# Crystals of space group P-1 that contain oxygen compared by lattice parameter a and effective hole mass

This brief covers 9 crystals of space group P-1 that contain oxygen. For each, it gives lattice parameter a and effective hole mass. The values come from PBE calculations run in CP2K 2026.2.

```
crystal	a (Å)	hole mass (mₑ)
Ba3Sn2B6O16	5.2512	6.897
VBi2SbO8	4.9988	2.953
ZrHfTi2O8	4.7790	2.692
LaYH2O4	4.4092	2.337
Zr2HfSnO8	4.8781	1.921
ZrHfSn2O8	4.8552	1.847
HfSiGeSnO8	4.6295	1.658
Si2GeSnO8	4.4860	1.485
LuGaAg2O4	6.5038	1.414
```

Knowing the lattice parameter a of a crystal here says little about its effective hole mass. For lattice parameter a, LuGaAg2O4 leads with 6.5038 Å. LaYH2O4 comes last with 4.4092 Å.